I ran r2SCAN calculations in the unnamed plane-wave code for 9 crystals of space group Pmmn that contain oxygen, and the table collects the resulting mean nearest-neighbour distance, minimum direct gap and formation energy. The average atomic mass is just a consequence of the composition, so it is not an output of the calculations.

| crystal | mean nearest-neighbour distance (Å) | minimum direct gap (eV) | formation energy (eV/atom) | mean atomic mass (u) |
|---|---|---|---|---|
| CaCo2O4 | 1.9507 | 1.8 | -1.95 | 31.71 |
| MgCo2O4 | 1.9088 | 1.5 | -1.77 | 29.45 |
| HfSnO4 | 2.0345 | 2.6 | -2.72 | 60.20 |
| V2O5 | 1.6866 | 2.5 | -2.47 | 25.98 |
| CdCo2O4 | 1.9418 | 1.2 | -1.32 | 42.04 |
| Nb2O5 | 1.8554 | 3.4 | -2.88 | 37.97 |
| ZrHfO4 | 2.0664 | 4.8 | -3.74 | 55.62 |
| HfTiO4 | 1.9723 | 2.7 | -3.44 | 48.39 |
| Ta2O5 | 1.9014 | 3.5 | -3.07 | 63.13 |

Crystals with a higher formation energy tend to have a smaller minimum direct gap, though this is a tendency rather than a strict rule. Nb2O5 and HfTiO4 are a case where the trend breaks. Although Nb2O5 has the higher formation energy, at -2.88 eV/atom versus -3.44 eV/atom, its minimum direct gap is larger, at 3.4 eV versus 2.7 eV. ZrHfO4 has the largest minimum direct gap, at 4.8 eV, while CdCo2O4 has the smallest, at 1.2 eV.